The table below lists the surface energy and work function of 17 films with (100) faces, all calculated with LDA in SIESTA 5.4.2.

```
crystal        crystal structure    film  surface energy (J/m²)  work function (eV)
Ca4SbPO(100)                I4mm  11.3 Å                  1.063               2.636
BaNiAgP2(100)              I-4m2   6.2 Å                  0.921               3.175
Ca2Au2Pb(100)             P4/mbm   4.0 Å                  1.163               3.284
Sc2InN3(100)                C2/m  14.2 Å                  2.572               4.133
FeNi(100)                   Pmmn   3.8 Å                  3.330               4.199
CuBiSeO(100)              P4/nmm   5.8 Å                  0.883               4.247
NiGe(100)                   Pnma   8.0 Å                  2.325               4.719
NbNi3(100)                  Pmmn   4.2 Å                  2.910               4.728
TiSiGe(100)                 Fdd2   4.9 Å                  1.533               4.793
PtIrGe2(100)              Pmn2_1   5.5 Å                  2.041               4.854
NiAs2(100)                  Pnnm   7.1 Å                  1.757               4.923
NiPdSi2(100)                P2_1  13.5 Å                  1.341               5.011
NbWO4(100)                  Cmmm   6.9 Å                  1.833               5.242
CoNi2Pd3(100)               C2/m  12.8 Å                  2.044               5.277
VO2(100)                  rutile   9.1 Å                  1.177               5.751
WO2(100)                  rutile   9.9 Å                  2.322               6.007
SbO2(100)                   C2/c   8.7 Å                  1.539               7.219
```

Of all the crystals in the table, SbO2(100) has the largest work function, 7.219 eV, and Ca4SbPO(100) the smallest, 2.636 eV. For these crystals, the work function does not rise or fall in any regular way with the surface energy.